## Volume per atom and density of crystals of the Cu3Au type that contain iridium

The following table holds calculated volume per atom and density for 11 crystals of the Cu3Au type that contain iridium. We run all calculations with r2SCAN in VASP.

```
crystal  volume per atom (Å³)  density (g/cm³)
Cu3Ir                   12.28            12.94
Rh3Ir                   13.89            14.97
ScIr3                   15.14            17.05
AlIr3                   14.13            17.74
InIr3                   15.54            18.48
NbIr3                   14.88            18.68
VIr3                    13.89            18.75
CrIr3                   13.86            18.82
CuIr3                   13.81            19.25
CoIr3                   13.36            19.75
Ir3Pb                   16.28            19.98
```

Of all crystals in the table, Ir3Pb has the largest volume per atom (16.28 Å³) and Cu3Ir the smallest (12.28 Å³). The density does not follow the volume per atom in any clear way here. Mean atomic mass over volume per atom gives the density. In units of u and Å³, the factor 1.6605 turns this ratio into g/cm³.